Calculated maximum shift of a host atom, outward shift of the neighbours and defect formation energy for point defects in crystals that contain antimony

This page collects calculated values of maximum shift of a host atom, outward shift of the neighbours and defect formation energy for 11 point defects in crystals that contain antimony. All calculations were carried out in MACE 0.3.16 with MACE-MPA-0.

```
crystal,crystal structure,defect,max. shift of a host atom (Å),mean outward shift of neighbours (Å),defect formation energy (eV)
In4Sb3P,Pmm2,"In-on-P antisite, cell of 32 atoms",0.198,0.2,0.98
Al2In4Sb5P,P3m1,"P-on-In antisite (site 3 of 4), cell of 36 atoms",0.257,-0.2,1.01
K2NbSbO6,Pmm2,"K vacancy, cell of 39 atoms",0.081,0.0,3.98
BiSbO4,Cmmm,"Bi vacancy, cell of 23 atoms",0.250,0.0,5.43
In5SbAs3P,Cm,"In vacancy (site 4 of 5), cell of 29 atoms",0.478,-0.3,1.56
Ga4SbAsP2,R3m,"P-on-As antisite, cell of 32 atoms",0.081,-0.1,-0.13
AlGaSbAs,Pmm2,"Ga-on-Al antisite, cell of 32 atoms",0.013,0.0,0.13
GaIn2SbAs2,P3m1,"In vacancy (site 4 of 4), cell of 35 atoms",0.532,-0.5,1.08
CaMn2Sb2,P-3m1,"Ca-on-Sb antisite, −2.4% biaxial strain in the (0001) plane, cell of 30 atoms",0.755,-0.6,3.04
AlGa4InSb6,P3m1,"Al-on-Ga antisite (site 3 of 4), cell of 36 atoms",0.006,0.0,-0.02
Al7Sb3As4,R3m,"As-on-Sb antisite (site 3 of 3), cell of 42 atoms",0.163,-0.2,-0.73
```

The largest maximum shift of a host atom in the table belongs to the Ca-on-Sb antisite in CaMn2Sb2 (0.755 Å), and the smallest to the Al-on-Ga antisite in AlGa4InSb6 (0.006 Å). Taken as a whole, the entries with a larger outward shift of the neighbours show a smaller maximum shift of a host atom in most cases. The In-on-P antisite in In4Sb3P and the K vacancy in K2NbSbO6 run counter to this tendency. The In-on-P antisite in In4Sb3P has the larger outward shift of the neighbours of the two, 0.2 Å against 0.0 Å, but a larger maximum shift of a host atom, 0.198 Å against 0.081 Å. For the 4 entries that contain aluminium, the maximum shift of a host atom averages 0.110 Å. The corresponding mean for the other entries is 0.339 Å.